### Computed values of band gap and formation energy for crystals of three elements

This table records the band gap and formation energy calculated for 7 crystals of three elements. Quantum ESPRESSO 7.5 was used with BLYP throughout. The column of mean atomic mass was derived from the formulas alone.

| crystal | structure | band gap (eV) | formation energy (eV/atom) | mean atomic mass (u) |
|---|---|---|---|---|
| Ba3PbF8 | Pm-3m | 5.43 | −3.6072 | 64.26 |
| Ca3PbF8 | Pm-3m | 5.17 | −3.6438 | 39.95 |
| Mg3PbF8 | Pm-3m | 4.32 | −3.1296 | 36.01 |
| Sr3PbF8 | Pm-3m | 5.30 | −3.6660 | 51.84 |
| TiWN2 | Pmm2 | 0.00 | −0.9420 | 64.93 |
| CaOsS3 | cubic perovskite | 0.00 | −0.3899 | 65.30 |
| NbAlRu2 | Heusler | 0.00 | −0.6612 | 80.51 |

For Mg3PbF8 4.32 eV, Ca3PbF8 5.17 eV, Sr3PbF8 5.30 eV, Ba3PbF8 5.43 eV, where only one element moved down its group, the band gap increased step by step. In most cases, a higher formation energy went with a smaller band gap.

Ba3PbF8 and Ca3PbF8 went against this. With a formation energy of −3.6072 eV/atom, Ba3PbF8 exceeded Ca3PbF8, at −3.6438 eV/atom, yet the band gap of Ba3PbF8 was 5.43 eV and thus larger than the 5.17 eV of Ca3PbF8. Averaged over the 4 crystals that contain lead, the band gap was 5.05 eV. For the rest it was 0.00 eV.